The calculations used PBE in GPAW and cover 12 films with (100) faces that contain arsenic. For each, the table gives the surface energy, work function and mean nearest-neighbour distance.

```json
[
  {"crystal": "NbAsP(100)", "crystal structure": "C2/m", "film": "12.1 Å", "surface energy (J/m²)": 1.5, "work function (eV)": 4.578, "mean nearest-neighbour distance (Å)": 2.5732},
  {"crystal": "CeAsS(100)", "crystal structure": "P4/nmm", "film": "3.9 Å", "surface energy (J/m²)": 0.7, "work function (eV)": 4.241, "mean nearest-neighbour distance (Å)": 2.6538},
  {"crystal": "NbAs2(100)", "crystal structure": "C2/m", "film": "12.3 Å", "surface energy (J/m²)": 1.4, "work function (eV)": 4.667, "mean nearest-neighbour distance (Å)": 2.6392},
  {"crystal": "Fe2As(100)", "crystal structure": "P4/nmm", "film": "7.3 Å", "surface energy (J/m²)": 1.3, "work function (eV)": 4.543, "mean nearest-neighbour distance (Å)": 2.4503},
  {"crystal": "MoAs(100)", "crystal structure": "Pnma", "film": "12.1 Å", "surface energy (J/m²)": 2.0, "work function (eV)": 4.720, "mean nearest-neighbour distance (Å)": 2.5510},
  {"crystal": "TaAsP(100)", "crystal structure": "C2/m", "film": "8.0 Å", "surface energy (J/m²)": 1.3, "work function (eV)": 4.908, "mean nearest-neighbour distance (Å)": 2.5221},
  {"crystal": "Nb2AsP(100)", "crystal structure": "Imm2", "film": "10.2 Å", "surface energy (J/m²)": 2.4, "work function (eV)": 4.568, "mean nearest-neighbour distance (Å)": 2.5054},
  {"crystal": "Sr2LaTaAs4(100)", "crystal structure": "C2/m", "film": "14.3 Å", "surface energy (J/m²)": 1.1, "work function (eV)": 1.781, "mean nearest-neighbour distance (Å)": 2.8029},
  {"crystal": "Na4PdPtAs4(100)", "crystal structure": "C2/m", "film": "6.8 Å", "surface energy (J/m²)": 0.3, "work function (eV)": 2.309, "mean nearest-neighbour distance (Å)": 2.7120},
  {"crystal": "Ti2AlAs(100)", "crystal structure": "Imm2", "film": "3.4 Å", "surface energy (J/m²)": 1.4, "work function (eV)": 3.998, "mean nearest-neighbour distance (Å)": 2.5806},
  {"crystal": "LiCoAs(100)", "crystal structure": "P4/nmm", "film": "9.4 Å", "surface energy (J/m²)": 1.1, "work function (eV)": 4.190, "mean nearest-neighbour distance (Å)": 2.4147},
  {"crystal": "SrCoAgAs2(100)", "crystal structure": "P4/nmm", "film": "8.7 Å", "surface energy (J/m²)": 0.8, "work function (eV)": 3.790, "mean nearest-neighbour distance (Å)": 2.5874}
]
```

The surface energy mostly increases with the work function, so a larger work function usually means a higher surface energy. The tendency does not hold for TaAsP(100) and Nb2AsP(100). Although TaAsP(100) has a larger work function, 4.908 eV compared with 4.568 eV, its surface energy of 1.3 J/m² is lower than the 2.4 J/m² of Nb2AsP(100).